Here we have 10 films that contain aluminium, and for each one the table lists the surface energy and electron affinity, which we calculated with PBE in SIESTA 5.4.2.

| crystal | crystal structure | film | surface energy (J/m²) | electron affinity (eV) |
|---|---|---|---|---|
| Al5GaN6(10-10) | P31m | 9.4 Å | 2.391 | 3.0 |
| TaAlO4(001) | P2/c | 7.4 Å | 1.593 | 3.6 |
| YAlO3(11-20) | R-3c | 10.6 Å | 1.361 | 2.4 |
| Al4N3F3(100) | C2 | 8.2 Å | 1.064 | 2.5 |
| Al4GaP5(100) | I-4m2 | 7.8 Å | 0.915 | 4.1 |
| Al6As5P(10-10) | P31m | 12.1 Å | 0.687 | 3.7 |
| Al2In3P5(11-20) | R3m | 8.2 Å | 0.647 | 3.9 |
| Al4SbAs3(11-20) | R3m | 8.3 Å | 0.633 | 4.0 |
| Al2SbAs(100) | P-4m2 | 19.1 Å | 0.633 | 4.1 |
| AlAgSe2(110) | I-42d | 6.4 Å | 0.359 | 4.2 |

For electron affinity, the two ends are AlAgSe2(110) at 4.2 eV and YAlO3(11-20) at 2.4 eV. Now compare electron affinity with surface energy: crystals with a larger electron affinity mostly have a lower surface energy.

If you compare Al5GaN6(10-10) with YAlO3(11-20), it goes against the trend. Al5GaN6(10-10) has the larger electron affinity (3.0 eV against 2.4 eV), and still its surface energy (2.391 J/m²) is higher than that of YAlO3(11-20) (1.361 J/m²). Likewise for TaAlO4(001) and Al4N3F3(100): TaAlO4(001) comes with the larger electron affinity (3.6 eV versus 2.5 eV), and still the surface energy of TaAlO4(001) is higher than that of Al4N3F3(100), 1.593 J/m² as opposed to 1.064 J/m².